# Computed maximum gap near the Fermi level and change in volume per atom across bismuth-doped crystals

Below are 12 bismuth-doped crystals with their maximum gap near the Fermi level and change in volume per atom, each calculated in the unnamed code using PBEsol.

\begin{tabular}{lrrrr}
\hline
crystal & crystal structure & defect & max. gap near the Fermi level (eV) & change in volume (\%) \\
\hline
Mg2SiO4 & P-3m1 & Bi-doped, cell of 42 atoms & 2.935 & 3.70 \\
YScSi2O7 & C2 & Bi-doped, cell of 33 atoms & 2.788 & 4.72 \\
ZrO2 & rutile & Bi-doped, cell of 24 atoms & 2.304 & 2.39 \\
Sr2SnO4 & Cmce & Bi-doped, cell of 28 atoms & 1.905 & 4.08 \\
Mg2InAgS4 & I-42m & Bi-doped, cell of 40 atoms & 1.539 & 2.26 \\
MgZnO2 & R-3m & Bi-doped, cell of 32 atoms & 1.476 & 6.49 \\
Y2CdS4 & spinel & Bi-doped, cell of 28 atoms & 1.300 & 1.96 \\
Si4SnC5 & R3m & Bi-doped, cell of 40 atoms & 0.931 & 2.88 \\
Si4GeSnC4 & I-4 & Bi-doped, cell of 40 atoms & 0.652 & 1.63 \\
CsMnSb & P4/nmm & Bi-doped, cell of 24 atoms & 0.586 & 0.72 \\
Se3S & P3\_121 & Bi-doped, cell of 36 atoms & 0.516 & 1.15 \\
Mg2Cd3Te3Se2 & Cm & Bi-doped, cell of 30 atoms & 0.510 & 0.25 \\
\hline
\end{tabular}

- The change in volume per atom ranges from 0.25 % for Bi-doped Mg2Cd3Te3Se2 to 6.49 % for Bi-doped MgZnO2.
- Sorting by change in volume per atom roughly sorts by maximum gap near the Fermi level too: the larger the change in volume per atom, the larger the maximum gap near the Fermi level, on the whole.
- Not every pair follows the rule. The change in volume per atom of Bi-doped MgZnO2 is larger than that of Bi-doped Mg2SiO4, 6.49 % against 3.70 %, yet its maximum gap near the Fermi level, 1.476 eV, is smaller than that of Bi-doped Mg2SiO4, 2.935 eV.
- Of the crystals listed, 5 contain oxygen. Their mean change in volume per atom is 4.28 %, that of the others 1.55 %.